The table below lists minimum direct gap, elastic constant C13 and static permittivity for 7 crystals of two elements, all calculated with PBE+D3(BJ) in the unnamed plane-wave code.

```
crystal           minimum direct gap (eV)  C13 (GPa)  static relative permittivity
BiF5 (I4/m)                           2.3          3                          6.84
ZnCl2 (R-3m)                          4.3          8                          9.42
SnS2 (CdI2 type)                      1.7         13                         15.35
MgCl2 (R-3m)                          5.6          7                          5.44
ZnSe (P4/nmm)                         1.6         19                         12.78
HfS2 (CdI2 type)                      1.8          8                         30.44
CdCl2 (R-3m)                          3.7         10                          7.03
```

ZnSe comes out on top for elastic constant C13 with 19 GPa, while BiF5 sits at the bottom with 3 GPa. Sorting by minimum direct gap mostly sorts by elastic constant C13 in reverse: crystals with a larger minimum direct gap generally show a lower elastic constant C13. ZnCl2 and BiF5 are a case where it does not hold. ZnCl2 has 4.3 eV for minimum direct gap and BiF5 has 2.3 eV, yet the elastic constant C13 of ZnCl2 is higher, at 8 GPa against 3 GPa.